Calculated values of band gaps for 12 crystals that contain niobium are collected in the table. The calculations used G0W0@PBE in VASP. All structures come from an earlier relaxation with PBEsol, a different method. Unlike the other columns, the mean atomic mass comes from the formula, not from the calculations.

| crystal | mean atomic mass (u) | band gap (eV) |
|---|---|---|
| Li3NbTe2S2 (Cmm2) | 54 | 3.43 |
| Li5NbO5 (C2/m) | 19 | 5.09 |
| K2TaNbO6 (P4mm) | 45 | 2.97 |
| Sc2TaNbO8 (Immm) | 41 | 3.69 |
| Li2TaNbO6 (I4mm) | 38 | 3.58 |
| LiNbO3 (R-3c) | 30 | 3.76 |
| TaNb3N4 (C2) | 64 | 0.68 |
| NbTl3Se4 (I-43m) | 128 | 2.59 |
| TaNbO4F2 (P4/mmm) | 47 | 2.47 |
| Ba2ScNbO6 (Pmm2) | 51 | 2.74 |
| AgNbO3 (cubic perovskite) | 50 | 2.39 |
| Rb2TaNbO6 (P4/mmm) | 54 | 2.53 |

Li5NbO5 shows the largest band gap here (5.09 eV), TaNb3N4 the smallest (0.68 eV). In most cases, the band gap is smaller where the mean atomic mass is higher. Compare Li3NbTe2S2 with TaNbO4F2: Li3NbTe2S2 has the higher mean atomic mass, 54 u against 47 u, and still its band gap (3.43 eV) is larger than that of TaNbO4F2 (2.47 eV).